We look at 9 crystals of space group P-42m that contain oxygen. Their minimum optical phonon frequency and lattice parameter a were calculated with MACE-MPA-0. The code was MACE. Mean atomic mass comes from the formula alone. No calculation is needed.

| crystal | min. optical phonon at Γ (cm⁻¹) | a (Å) | mean atomic mass (u) |
|---|---|---|---|
| ZrHf2NbO8 | 98.15 | 5.1153 | 55.8 |
| Hf2TiNbO8 | 89.84 | 5.1142 | 52.1 |
| ZrHf2MoO8 | 32.06 | 5.1044 | 56.0 |
| Au8SO3 | 11.60 | 4.8778 | 138.0 |
| Hf2TiSnO8 | −45.06 | 5.1396 | 54.3 |
| Hf2TiVO8 | −47.58 | 5.0891 | 48.6 |
| NaInO | −96.20 | 4.9897 | 51.3 |
| Li8SO3 | −142.98 | 4.6811 | 11.3 |
| LiInO | −218.94 | 4.8235 | 45.9 |

Sort the crystals by minimum optical phonon frequency. The lattice parameter a then mostly rises along the list. So a higher minimum optical phonon frequency tends to go with a larger lattice parameter a. The tendency does not hold for Hf2TiNbO8 and Hf2TiSnO8. The minimum optical phonon frequency is 89.84 cm⁻¹ for Hf2TiNbO8 and −45.06 cm⁻¹ for Hf2TiSnO8. The lattice parameter a is 5.1142 Å for Hf2TiNbO8 and 5.1396 Å for Hf2TiSnO8, so smaller for Hf2TiNbO8. A further exception is Au8SO3 compared with Hf2TiVO8. Au8SO3 has a higher minimum optical phonon frequency (11.60 cm⁻¹ vs. −47.58 cm⁻¹), but its lattice parameter a is smaller (4.8778 Å vs. 5.0891 Å). Read the negative entries in this table as imaginary frequencies. An imaginary frequency means that the structure is not stable in this form.